Table of band gap, ionisation energy and electron affinity: films that contain oxygen

For 17 films that contain oxygen, the following table gives the band gap, ionisation energy and electron affinity. All values were calculated with HSE06@PBE, using GPAW. Before these calculations, the structures were relaxed with PBE.

| crystal | crystal structure | film | band gap (eV) | ionisation energy (eV) | electron affinity (eV) |
|---|---|---|---|---|---|
| ZnSn2O5(001) | Cmcm | 15.6 Å | 2.212 | 7.920 | 5.71 |
| Sr2SO(11-20) | R-3m | 7.9 Å | 3.186 | 4.963 | 1.78 |
| Ba2HfO4(001) | I4/mmm | 13.6 Å | 4.049 | 4.880 | 0.83 |
| CaWO4(001) | I4_1/a | 8.6 Å | 5.812 | 8.859 | 3.05 |
| LuTaO4(010) | C2/c | 10.9 Å | 5.561 | 8.456 | 2.89 |
| Li2O(111) | antifluorite | 16.0 Å | 4.319 | 5.222 | 0.90 |
| MgSiO3(0001) | R-3 | 18.3 Å | 5.619 | 6.513 | 0.89 |
| TaNbO5(010) | P2_1/m | 7.7 Å | 4.392 | 7.742 | 3.35 |
| Mg2ZnO3(010) | C2/m | 13.6 Å | 3.220 | 6.529 | 3.31 |
| Li2SO4(100) | P2_1/c | 8.1 Å | 7.536 | 8.541 | 1.00 |
| HfSiO4(110) | I4_1/amd | 7.0 Å | 5.963 | 9.119 | 3.16 |
| TaAlO4(110) | C2/m | 3.6 Å | 5.985 | 8.566 | 2.58 |
| SnCO4(100) | I-4 | 7.3 Å | 4.178 | 9.396 | 5.22 |
| AlGaO3(100) | C2/m | 11.9 Å | 4.831 | 8.506 | 3.68 |
| CsKO(11-20) | – | 8 Å, K at the surface | 1.709 | 2.997 | 1.29 |
| CaO(110) | rock salt | 6.8 Å | 3.660 | 4.956 | 1.30 |
| SrO(001) | rock salt | 7.8 Å | 3.732 | 4.852 | 1.12 |

As a rule, though not always, the crystals whose band gap is larger are also those whose ionisation energy is higher. The tendency has exceptions. One is Ba2HfO4(001), which has a larger band gap than ZnSn2O5(001) (4.049 eV against 2.212 eV) but an ionisation energy of 4.880 eV, lower than the 7.920 eV of ZnSn2O5(001). The band gap ranges from 1.709 eV for CsKO(11-20) to 7.536 eV for Li2SO4(100).